Calculations with LDA, carried out in GPAW, provided the maximum gap near the Fermi level, defect formation energy and outward shift of the neighbours of the 12 point defects in crystals that contain germanium given in the table.

```
crystal,crystal structure,defect,max. gap near the Fermi level (eV),defect formation energy (eV),mean outward shift of neighbours (Å)
Si9Ge3N16,P1,"Si vacancy (site 8 of 9), cell of 27 atoms",2.03,10.01,0.48
Si5GeN8,Pm,"Si vacancy (site 3 of 5), cell of 27 atoms",3.47,11.23,0.37
Si3GeO8,C2,"Ge-on-Si antisite (site 1 of 2), cell of 24 atoms",4.44,3.71,0.12
Ti2Pt2SiGe,P-4m2,"Pt-on-Ge antisite, cell of 24 atoms",0.21,2.49,0.11
Si2Ge3SnN8,Pm,"N vacancy (site 5 of 8), cell of 27 atoms",1.31,5.57,0.00
Ge4SN4O,Cm,"Ge vacancy (4-fold site), cell of 29 atoms",2.04,10.58,-0.01
Si2Ge,P3m1,"Si-on-Ge antisite (site 2 of 4), cell of 48 atoms",0.40,-0.07,-0.03
Si4Ge5Sn,Cm,"Si-on-Ge antisite (site 4 of 5), cell of 30 atoms",0.28,0.03,-0.04
SiGeSe2S2,C2,"S-on-Se antisite, cell of 30 atoms",1.47,-0.42,-0.04
Si2GeN4,Pm,"N vacancy (site 2 of 8), cell of 27 atoms",1.59,5.61,-0.11
SiGe5N8,Pm,"N vacancy (site 4 of 8), cell of 27 atoms",0.59,2.87,-0.13
SiGe3Se4S4,P1,"Ge vacancy (site 2 of 3), cell of 35 atoms",0.92,2.78,-0.55
```

Where the maximum gap near the Fermi level is larger, the defect formation energy is mostly higher too. One deviation from the trend is found when the Ge-on-Si antisite in Si3GeO8 is compared with the Si vacancy in Si9Ge3N16: with a larger maximum gap near the Fermi level (4.44 eV against 2.03 eV), the Ge-on-Si antisite in Si3GeO8 nevertheless has a defect formation energy that is lower (3.71 eV against 10.01 eV).

Another deviation is observed for the S-on-Se antisite in SiGeSe2S2 and the Pt-on-Ge antisite in Ti2Pt2SiGe. The larger maximum gap near the Fermi level is obtained for the S-on-Se antisite in SiGeSe2S2 (1.47 eV, against 0.21 eV for the Pt-on-Ge antisite in Ti2Pt2SiGe), but the defect formation energy of the S-on-Se antisite in SiGeSe2S2, -0.42 eV, is lower than the value of 2.49 eV obtained for the Pt-on-Ge antisite in Ti2Pt2SiGe. The defect formation energy ranges from -0.42 eV for the S-on-Se antisite in SiGeSe2S2 to 11.23 eV for the Si vacancy in Si5GeN8. Averaged over the 6 crystals that contain nitrogen, the defect formation energy is 7.65 eV. For the other crystals, the average is 1.42 eV. All defects were treated as neutral. Their energies are given for exchange of atoms with the pure elements.